**Calculated change in volume per atom and distance to the site's neighbours of indium-doped crystals that contain selenium**

I ran PET-MAD-S 1.6 calculations in UPET 0.3.1 for 19 indium-doped crystals that contain selenium. The table gives the resulting change in volume per atom and distance to the site's neighbours for each of them.

| crystal | crystal structure | defect | change in volume (%) | mean distance to neighbours (Å) |
|---|---|---|---|---|
| MgH2SeO5 | C2/c | In-doped, cell of 36 atoms | 1.731 | 2.173 |
| CaSeO4 | I4_1/a | In-doped, cell of 24 atoms | −2.949 | 2.373 |
| Cd2Hg2SeS3 | R3m | In-doped, cell of 32 atoms | −0.118 | 2.545 |
| ZnHgSeS | Pmm2 | In-doped, cell of 32 atoms | 0.107 | 2.556 |
| Cu2HgSiSe4 | I-4 | In-doped, cell of 32 atoms | 2.088 | 2.586 |
| ZnCu2GeSe4 | I-42m | In-doped, cell of 32 atoms | 1.951 | 2.625 |
| Cd6Te2SeS3 | P3m1 | In-doped, cell of 36 atoms | 0.088 | 2.631 |
| HgSe | zinc blende | In-doped, cell of 32 atoms | 0.037 | 2.634 |
| Pb5TeSeS3 | R3m | In-doped, cell of 40 atoms | −0.739 | 2.748 |
| Cd2TeSe | R3m | In-doped, cell of 28 atoms | 0.355 | 2.753 |
| CuSe2 | Pnnm | In-doped, cell of 24 atoms | 3.862 | 2.754 |
| CdPbSeS | R3m | In-doped, cell of 28 atoms | −0.246 | 2.754 |
| Zn5Te3Se2 | R3m | In-doped, cell of 30 atoms | 1.875 | 2.776 |
| CdSe | rock salt | In-doped, cell of 54 atoms | 0.111 | 2.795 |
| ThGeSe | I4/mmm | In-doped, cell of 30 atoms | 0.854 | 3.079 |
| CdSnSe2 | P4/mmm | In-doped, cell of 32 atoms | 0.947 | 3.086 |
| SnPb3Te3Se | P4/mmm | In-doped, cell of 32 atoms | −0.727 | 3.182 |
| PbSe2 | I4/mcm | In-doped, cell of 24 atoms | −0.788 | 3.185 |
| Ge2SnTe2Se | Cm | In-doped, cell of 24 atoms | 2.405 | 3.188 |

Of all entries, In-doped CuSe2 has the largest change in volume per atom, at 3.862 %, and In-doped CaSeO4 the smallest, at −2.949 %. In this table, change in volume per atom and distance to the site's neighbours are not related in any clear way. A mean change in volume per atom of 2.634 % holds for the 3 crystals that contain copper, and one of 0.184 % for all others.